Calculated values for films that contain germanium: surface energy and mean nearest-neighbour distance

Here we turn to 7 films that contain germanium. Their surface energy and mean nearest-neighbour distance, as listed in the table, come from calculations with MACE-MPA-0 performed in MACE 0.3.16.

| crystal | crystal structure | film | surface energy (J/m²) | mean nearest-neighbour distance (Å) |
|---|---|---|---|---|
| Ti2Si3Ge(100) | C2 | 8.4 Å | 1.673 | 2.564 |
| TiVSi3Ge(100) | C2 | 8.3 Å | 1.626 | 2.500 |
| ZnGeN2(010) | Pna2_1 | 16.0 Å | 1.580 | 1.901 |
| TaGe2(0001) | P6_222 | 4.5 Å | 1.348 | 2.666 |
| CaMn2Ge2(100) | I4/mmm | 5.9 Å | 1.216 | 2.549 |
| Li2ZnGe(110) | F-43m | 6.5 Å | 0.668 | 2.595 |
| GeSiC2(110) | P4/mmm | 6.4 Å | 0.608 | 2.064 |

In this set, knowing the mean nearest-neighbour distance of a crystal says little about its surface energy. At the upper end of the surface energy values stands Ti2Si3Ge(100) with 1.673 J/m². The lower end is held by GeSiC2(110), with 0.608 J/m².